# Table of maximum gap near the Fermi level and maximum atomic spin moment for point defects in crystals that contain lithium

The table lists the maximum gap near the Fermi level and maximum atomic spin moment of 14 point defects in crystals that contain lithium, calculated with PBE in CP2K.

```
crystal     crystal structure                                                              defect  max. gap near the Fermi level (eV)  max. spin moment of an atom (μB)
Li3Zn2SbO6               C2/m                                 Li-on-Zn antisite, cell of 36 atoms                               2.517                               0.1
NaLiTa2O6                  R3                                        Li vacancy, cell of 39 atoms                               3.093                               0.1
LiPF6                     R-3  Ge-doped, +3% biaxial strain in the (0001) plane, cell of 32 atoms                               6.617                               0.1
LiPdClO6                 P312                                    H interstitial, cell of 28 atoms                               0.278                               0.2
LiBr                rock salt                                        Br vacancy, cell of 53 atoms                               3.275                               0.2
LiYNCl                    R3m                                         N vacancy, cell of 27 atoms                               1.503                               0.2
LiNbO3                    R-3                                   Nb interstitial, cell of 41 atoms                               1.867                               0.3
LiP5                   Pna2_1                           P vacancy (site 1 of 5), cell of 23 atoms                               0.714                               0.6
Li2TaNbO6                Amm2                                           W-doped, cell of 40 atoms                               2.750                               0.8
Li4Br3Cl                Pm-3m                                           S-doped, cell of 32 atoms                               4.083                               0.9
Li3BrCl2                 P3m1                                          Se-doped, cell of 48 atoms                               3.576                               0.9
Li2BrCl                P4/mmm                                          Mg-doped, cell of 32 atoms                               4.148                               0.9
Sr2LiCoN2            P4_2/mnm                                          Na-doped, cell of 24 atoms                               0.425                               1.7
NaLiNb2O6                  R3                                          Ru-doped, cell of 40 atoms                               0.958                               1.9
```

In this set of crystals, the maximum gap near the Fermi level varied without any apparent dependence on the maximum atomic spin moment. A mean maximum gap near the Fermi level of 3.771 eV was found for the 4 crystals that contain bromine, against 2.072 eV for the others.